Calculated maximum atomic spin moment and maximum gap near the Fermi level for point defects in crystals that contain magnesium

The table below lists the maximum atomic spin moment and maximum gap near the Fermi level of 12 point defects in crystals that contain magnesium, all calculated with HSEsol in VASP 6.6.1. Before the calculations, the structures were relaxed with a different method, PBEsol.

| crystal | crystal structure | defect | max. spin moment of an atom (μB) | max. gap near the Fermi level (eV) |
|---|---|---|---|---|
| MgO | rock salt | N-doped, cell of 32 atoms | 0.506 | 5.02 |
| MgCdTe2 | P3m1 | Bi-doped, cell of 36 atoms | 0.033 | 1.71 |
| Mg2TiO4 | spinel | 3.12% Cl | 0.614 | 3.57 |
| MgSiO3 | C2/m | 25% Al | 0.501 | 4.64 |
| Lu2MgS4 | spinel | Au-doped, cell of 28 atoms | 0.248 | 1.79 |
| KNaMg2As2 | P4mm | K vacancy, cell of 23 atoms | 0.115 | 1.48 |
| Mg3Sb2 | C2/m | Mg vacancy (6-fold site), −2% biaxial strain in the (10-10) plane, cell of 29 atoms | 0.000 | 0.39 |
| Mg3Zn2O5 | R-3m | Zn vacancy, cell of 39 atoms | 0.340 | 3.58 |
| Li6MgCl8 | Fm-3m | Cl vacancy (6-fold site), cell of 29 atoms | 0.019 | 4.39 |
| MgTiAlInN4 | P3m1 | N vacancy (next to 1 Al, 1 In and 3 Mg), cell of 31 atoms | 0.235 | 1.07 |
| MgZnO2 | P3m1 | Zn vacancy, cell of 35 atoms | 0.344 | 2.77 |
| MgTe | wurtzite | Sb-doped, cell of 36 atoms | 0.289 | 2.11 |

The maximum gap near the Fermi level tends to follow the maximum atomic spin moment, being larger for most crystals whose maximum atomic spin moment is larger. Au-doped Lu2MgS4 and the Cl vacancy in Li6MgCl8 go against this tendency: with a maximum atomic spin moment of 0.248 μB, Au-doped Lu2MgS4 exceeds the Cl vacancy in Li6MgCl8 (0.019 μB) in this respect, yet its maximum gap near the Fermi level, 1.79 eV, is smaller than that of the Cl vacancy in Li6MgCl8, 4.39 eV. Taken as a group, the 5 crystals that contain oxygen average 3.92 eV in maximum gap near the Fermi level, against 1.85 eV for all other entries. N-doped MgO stands out with the largest maximum gap near the Fermi level, 5.02 eV, whereas the smallest value, 0.39 eV, is found for the Mg vacancy in Mg3Sb2.